Calculated values of effective hole mass, volume per atom and minimum direct gap for crystals that contain boron

Using the unnamed code, r2SCAN+SOC calculations were carried out for 8 crystals that contain boron. The table holds their calculated effective hole mass, volume per atom and minimum direct gap. No calculation was needed for the mean atomic mass, which followed from the formula.

```
crystal,structure,mean atomic mass (u),hole mass (mₑ),volume per atom (Å³),minimum direct gap (eV)
AlCu2BSe4,I-4,60.10,0.445,19.2,1.8
YB3O6,Ibam,21.73,2.279,9.8,5.9
GaCu2BSe4,I-4,65.44,0.359,19.3,1.3
B3SbAsP,P3m1,43.35,0.247,14.4,1.6
BN,wurtzite,12.41,0.666,5.9,9.0
InCu2BSe4,I-4,71.08,0.284,20.6,0.9
InBN2,R3m,38.41,0.361,10.5,1.2
ScIn2BN4,P3m1,42.68,0.461,13.1,0.9
```

Crystals with a larger effective hole mass mostly had a lower mean atomic mass. GaCu2BSe4 (effective hole mass 0.359 mₑ, mean atomic mass 65.44 u) and B3SbAsP (effective hole mass 0.247 mₑ, mean atomic mass 43.35 u) did not fit: the crystal with the larger effective hole mass had the higher mean atomic mass. The largest effective hole mass in the table belonged to YB3O6 (2.279 mₑ), the smallest to B3SbAsP (0.247 mₑ).